Crystals of space group Imm2 that contain selenium: density and formation energy

The table lists the density and formation energy of 17 crystals of space group Imm2 that contain selenium, calculated with PBE+D3(BJ) in VASP. The mean atomic mass follows from the formula alone and does not come from the calculations.

```
crystal     density (g/cm³)  mean atomic mass (u)  formation energy (eV/atom)
Ta2NbMoSe8            7.827                 98.54                       -0.77
ZrNb2WSe8             7.019                 91.05                       -0.82
TaMo3Se8              7.598                 91.71                       -0.70
Nb2WMoSe8             7.427                 91.45                       -0.72
NbReMo2Se8            7.666                 91.90                       -0.68
WSeS                  8.744                 98.29                       -0.75
NbW2MoSe8             8.203                 99.03                       -0.65
VSeBrCl               4.362                 61.32                       -0.77
SnSeS                 5.549                 76.58                       -0.20
Nb3WSe8               7.267                 91.19                       -0.77
ReSeS                 8.852                 99.08                       -0.29
Mo3SnSe8              6.775                 86.53                       -0.41
In2Se3                5.378                 93.31                       -0.48
ZrW3Se2S6             7.273                 82.75                       -0.92
NbMo3Se8              7.017                 84.38                       -0.72
TiSeS                 4.460                 52.97                       -1.12
Nb2WSnSe8             7.022                 93.34                       -0.50
```

Of all crystals listed, ReSeS has the highest density (8.852 g/cm³), while VSeBrCl has the lowest density (4.362 g/cm³). Crystals with a higher mean atomic mass tend to have a higher density as well. The tendency does not hold for In2Se3 and ZrW3Se2S6. Although In2Se3 has a higher mean atomic mass, 93.31 u compared with 82.75 u, its density of 5.378 g/cm³ is lower than the 7.273 g/cm³ of ZrW3Se2S6. Although In2Se3 has heavier atoms than ZrW3Se2S6, its density is lower. The reason is the volume per atom, which is 28.812 Å³ for In2Se3 and 18.893 Å³ for ZrW3Se2S6. Density is mean atomic mass over this volume, so the larger volume outweighs the heavier atoms. With mean atomic mass values of 91.90 u and 93.31 u, NbReMo2Se8 and In2Se3 are close in mean atomic mass. Their density values, 7.666 g/cm³ and 5.378 g/cm³, are clearly apart.